# Formation energy and band gap in a set of crystals of space group Cmcm

The table lists 11 crystals of space group Cmcm with their formation energy and band gap, calculated with PBE in ABINIT 10.8.3. Unlike the other columns, the mean atomic mass comes directly from the formula, not from the calculations.

```
crystal    formation energy (eV/atom)  band gap (eV)  mean atomic mass (u)
LiNbO3                        -2.4620            3.4                    30
Li2AuP                        -0.5990            0.0                    60
VB                            -0.8483            0.0                    31
Na2AuP                        -0.4853            0.3                    68
Li4GeS4                       -1.0566            2.0                    25
FeB                           -0.3805            0.0                    33
Li4GeS2O2                     -1.4366            1.9                    22
LiMgVO4                       -2.5244            3.4                    21
BaSi                          -0.4512            0.0                    83
CsSrCl3                       -2.3521            5.2                    65
TiFeO3                        -2.0849            0.0                    30
```

Comparing any two crystals, the one with the higher formation energy usually has the smaller band gap. The tendency does not hold for Na2AuP and TiFeO3. Although Na2AuP has the higher formation energy, -0.4853 eV/atom compared with -2.0849 eV/atom, its band gap of 0.3 eV is larger than the 0.0 eV of TiFeO3. Calculations with PBE tend to give band gaps below experiment.